We take 8 films with (101) faces and compare their maximum atomic spin moment and mean nearest-neighbour distance, calculated with PBE using GPAW.

```
crystal         crystal structure                    film  max. spin moment of an atom (μB)  mean nearest-neighbour distance (Å)
SrCo2As2(101)              I4/mmm                   7.5 Å                              0.00                               2.4585
Ga2NiSe4(101)               I-42m                   4.9 Å                              1.03                               2.3586
KFe2As2(101)               I4/mmm                   7.2 Å                              2.24                               2.5251
SrFe2BiAs(101)                  –  8 Å, Bi at the surface                              2.25                               2.5689
Mn2GaSn(101)                    –  9 Å, Sn at the surface                              2.61                               2.6155
MnGa(101)                  P4/mmm                  10.9 Å                              2.98                               2.6335
CsMn2P2(101)               I4/mmm                   3.7 Å                              3.01                               2.4884
Mn2GaHg(101)                    –  9 Å, Hg at the surface                              3.29                               2.6410
```

Mn2GaHg(101) has the largest maximum atomic spin moment in the table, 3.29 μB, while SrCo2As2(101) has the smallest, 0.00 μB. On the whole, the crystals with a larger mean nearest-neighbour distance are also the ones with a larger maximum atomic spin moment.

SrFe2BiAs(101) breaks this: its mean nearest-neighbour distance is larger than that of CsMn2P2(101), 2.5689 Å against 2.4884 Å, yet its maximum atomic spin moment is smaller, 2.25 μB against 3.01 μB. Averaged over the 4 crystals that contain manganese, the maximum atomic spin moment is 2.97 μB, against 1.38 μB for the rest.